Calculated elastic constant C12, elastic constant C11, minimum optical phonon frequency and lattice parameter a across crystals of space group Pm-3m that contain phosphorus

Listed below are 8 crystals of space group Pm-3m that contain phosphorus, each with its elastic constant C12, elastic constant C11, minimum optical phonon frequency and lattice parameter a as calculated with PET-OMat-S in UPET.

| crystal | C12 (GPa) | C11 (GPa) | min. optical phonon at Γ (cm⁻¹) | a (Å) |
|---|---|---|---|---|
| TiTa3P4 | 66.4 | 383.6 | -126 | 5.042 |
| Fe3NiP | 9.3 | 260.5 | -137 | 4.129 |
| GaFe3P | -1.5 | 243.4 | -77 | 4.166 |
| Mn4P | -0.3 | 159.0 | -129 | 4.397 |
| Mg3PH3 | 23.4 | 111.5 | -277 | 4.822 |
| Mg3PCl3 | 29.2 | 104.2 | 87 | 5.241 |
| Sr3PCl3 | 10.5 | 81.5 | 61 | 6.054 |
| SrP6 | 25.9 | 20.9 | -128 | 5.839 |

Crystals with a higher elastic constant C11 mostly have a smaller lattice parameter a. For TiTa3P4, the elastic constant C11 of 383.6 GPa exceeds the 243.4 GPa of GaFe3P, yet its lattice parameter a is larger, 5.042 Å against 4.166 Å, contrary to the trend.

By convention, an imaginary phonon frequency is reported here as a negative number. Any such entry in the table means that the structure, as given, is not stable.